Crystals that contain indium: mean nearest-neighbour distance and transverse speed of sound

Below are mean nearest-neighbour distance and transverse speed of sound of 15 crystals that contain indium. None of the values is measured. They were computed in UPET 0.3.1 with PET-OMAD-S.

\begin{tabular}{lrrr}
\hline
crystal & structure & mean nearest-neighbour distance (Å) & transverse speed of sound (km/s) \\
\hline
AlInAs2 & R3m & 2.501 & 2.5 \\
GaInN2 & P4/nmm & 2.104 & 3.3 \\
AlIn3P4 & P-43m & 2.446 & 2.7 \\
Al2In2SbAs3 & Fmm2 & 2.539 & 2.4 \\
Al2GaInN4 & P-42m & 1.946 & 4.1 \\
Al2In2SbAs2P & C2 & 2.477 & 2.5 \\
AlIn4N5 & R3m & 2.073 & 2.9 \\
GaIn3AsN3 & Amm2 & 2.125 & 2.5 \\
GaInP2 & R3m & 2.404 & 2.7 \\
AlGaIn4As2P4 & Cm & 2.454 & 2.6 \\
In3Ag3TeSe5 & Cm & 2.746 & 1.8 \\
ZrInN2 & P4/mmm & 2.294 & 3.4 \\
AlInP2 & R3m & 2.408 & 3.0 \\
Ga2In2SbAs3 & Pmm2 & 2.537 & 2.2 \\
Ga2InSbAs2 & I-4m2 & 2.540 & 2.3 \\
\hline
\end{tabular}

The highest transverse speed of sound belongs to Al2GaInN4, at 4.1 km/s. The lowest belongs to In3Ag3TeSe5, at 1.8 km/s. The trend is negative. A larger mean nearest-neighbour distance usually comes with a lower transverse speed of sound. AlIn3P4 and GaIn3AsN3 form an exception. AlIn3P4 has a larger mean nearest-neighbour distance (2.446 Å against 2.125 Å). Its transverse speed of sound is higher all the same (2.7 km/s against 2.5 km/s). ZrInN2 and AlIn4N5 form another exception. ZrInN2 has the larger mean nearest-neighbour distance, at 2.294 Å against 2.073 Å. Yet its transverse speed of sound is higher, at 3.4 km/s against 2.9 km/s. Mean transverse speed of sound: 3.2 km/s for the 5 crystals that contain nitrogen, 2.5 km/s for all others.